# Maximum atomic spin moment and maximum gap near the Fermi level for a set of point defects in crystals that contain oxygen

Calculations with PBE0@PBE in GPAW were carried out for 10 point defects in crystals that contain oxygen. The table gives the resulting maximum atomic spin moment and maximum gap near the Fermi level. Structural relaxation was carried out separately, with PBEsol, before the present calculations.

| crystal | crystal structure | defect | max. spin moment of an atom (μB) | max. gap near the Fermi level (eV) |
|---|---|---|---|---|
| CsPH2O4 | P2_1/m | H vacancy (1-fold site), cell of 31 atoms | 0.339 | 4.94 |
| MgSO4 | Pnma | 6.25% N | 0.269 | 4.35 |
| Al2O3 | R-3c | Ge-doped, cell of 40 atoms | 0.276 | 4.28 |
| LiTaO3 | R3c | Ta-on-Li antisite, cell of 40 atoms | 0.679 | 3.69 |
| SiO2 | P3_121 | H-doped, cell of 27 atoms | 0.284 | 3.53 |
| SnO2 | P4_2/mnm | N-doped, cell of 24 atoms | 0.308 | 3.47 |
| SrBi2O6 | P-31m | N-doped, cell of 27 atoms | 0.330 | 2.94 |
| GeO2 | I4_1/amd | P-doped, cell of 30 atoms | 0.338 | 2.81 |
| LiTaGeO5 | C2/c | Ta vacancy, cell of 31 atoms | 0.538 | 2.71 |
| RbTlO | P4/nmm | N-doped, cell of 24 atoms | 0.261 | 1.98 |

The largest maximum gap near the Fermi level in the table belongs to the H vacancy in CsPH2O4, at 4.94 eV. The smallest belongs to N-doped RbTlO, at 1.98 eV. Comparing the maximum gap near the Fermi level with the maximum atomic spin moment across the table reveals no clear pattern.